For 14 crystals of two elements, the density and volume per atom were computed with BLYP using GPAW, and the results are collected in the following table. The mean atomic mass in the table is not a calculated result but follows from the chemical formula.

```
crystal             mean atomic mass (u)  density (g/cm³)  volume per atom (Å³)
ScF3 (ReO3 type)                   25.49              2.5                  16.6
SiC (P6_3mc)                       20.05              3.1                  10.8
BN (zinc blende)                   12.41              3.4                   6.0
ScGe (Cmcm)                        58.79              4.8                  20.1
GaSb (zinc blende)                 95.74              5.0                  31.9
ZrC (zinc blende)                  51.62              5.1                  16.9
YSb (rock salt)                   105.33              5.6                  31.2
ZrO2 (fluorite)                    41.07              6.0                  11.3
SnSb (R-3m)                       120.23              6.2                  32.1
CoO (WC type)                      37.47              6.3                   9.9
HgSe (zinc blende)                139.78              7.0                  33.1
NbC (rock salt)                    52.46              7.5                  11.6
NbRh (P4/mmm)                      97.91              9.8                  16.6
HfC (rock salt)                    95.25             12.2                  13.0
```

In general, the volume per atom is larger where the mean atomic mass is higher. This does not hold for HfC compared with ZrC. With a higher mean atomic mass, 95.25 u versus 51.62 u, HfC nonetheless has a smaller volume per atom, 13.0 Å³ versus 16.9 Å³. A comparison of GaSb and HfC shows that a similar mean atomic mass (95.74 u, 95.25 u) does not imply a similar volume per atom (31.9 Å³, 13.0 Å³).